**Calculated ionisation energy, minimum direct gap and electron affinity of films that contain sulfur**

The table below lists the ionisation energy, minimum direct gap and electron affinity of 9 films that contain sulfur, all calculated with PBEsol in VASP 6.6.1.

| crystal | crystal structure | film | ionisation energy (eV) | minimum direct gap (eV) | electron affinity (eV) |
|---|---|---|---|---|---|
| Zn4SeS3(010) | Cm | 3.8 Å | 6.2 | 3.1 | 3.2 |
| Mg5Se2S3(010) | Cm | 8.2 Å | 6.3 | 3.0 | 3.3 |
| Zn2SeS(11-20) | R3m | 3.9 Å | 5.9 | 2.6 | 3.3 |
| MgZn2SeS2(11-20) | P3m1 | 7.8 Å | 6.0 | 2.5 | 3.6 |
| Li2In2TeS3(11-20) | – | 8 Å, Te at the surface | 5.8 | 1.9 | 3.9 |
| Cu2S(001) | P4_32_12 | 10.4 Å | 4.6 | 1.1 | 3.6 |
| Pb2SeS(110) | P4mm | 18.4 Å | 4.4 | 0.8 | 3.7 |
| Li2Cu4S3(001) | – | 8 Å, Li at the surface | 3.1 | 0.5 | 2.6 |
| In2CS(11-20) | P3m1 | 5.7 Å | 4.7 | 0.2 | 4.6 |

The ionisation energy and the minimum direct gap tend to rise together: where the ionisation energy is higher, the minimum direct gap is mostly larger too. In2CS(11-20) and Pb2SeS(110) go against this: In2CS(11-20) has the higher ionisation energy of the two (4.7 eV against 4.4 eV), yet its minimum direct gap is smaller (0.2 eV against 0.8 eV). The minimum direct gap is largest for Zn4SeS3(010), at 3.1 eV, and smallest for In2CS(11-20), at 0.2 eV. A mean minimum direct gap of 2.7 eV is found for the 3 crystals that contain zinc, against 1.2 eV for all other entries.